We calculated maximum atomic spin moment and maximum gap near the Fermi level for 11 nitrogen-doped crystals with PBE, using Quantum ESPRESSO, and put the results in the table below.

```
crystal	crystal structure	defect	max. spin moment of an atom (μB)	max. gap near the Fermi level (eV)
ZrHf2TiO8	P-42m	N-doped, cell of 24 atoms	0.377	2.83
WO3	P4/nmm	N-doped, cell of 32 atoms	0.388	0.31
ZnGa2O4	spinel	N-doped, cell of 28 atoms	0.438	1.64
V2O5	Pnma	N-doped, cell of 28 atoms	0.453	0.80
MgZn2O3	Cm	N-doped, cell of 36 atoms	0.467	0.95
TiSiO4	C2	N-doped, cell of 36 atoms	0.509	1.86
Li4SeS	R-3m	N-doped, cell of 24 atoms	0.525	2.58
PbTiO3	Cmm2	N-doped, +1% biaxial strain in the (110) plane, cell of 30 atoms	0.526	1.33
Ta2O5	Cmmm	N-doped, +1.5% biaxial strain in the (001) plane, cell of 28 atoms	0.541	1.15
SiSn3O8	R-3	N-doped, cell of 24 atoms	0.612	1.00
Cs4SnS4	P-43m	N-doped, cell of 36 atoms	0.675	1.20
```

Between maximum atomic spin moment and maximum gap near the Fermi level there's no clear relation in this table. N-doped ZrHf2TiO8 has the largest maximum gap near the Fermi level here, 2.83 eV. At the other end is N-doped WO3, with 0.31 eV. Averaged over the 3 crystals that contain titanium, maximum gap near the Fermi level comes to 2.01 eV. For all the others it's 1.20 eV. If you only looked at maximum atomic spin moment, you'd call N-doped Li4SeS (0.525 μB) and N-doped PbTiO3 (0.526 μB) alike. Their maximum gap near the Fermi level of 2.58 eV and 1.33 eV says otherwise.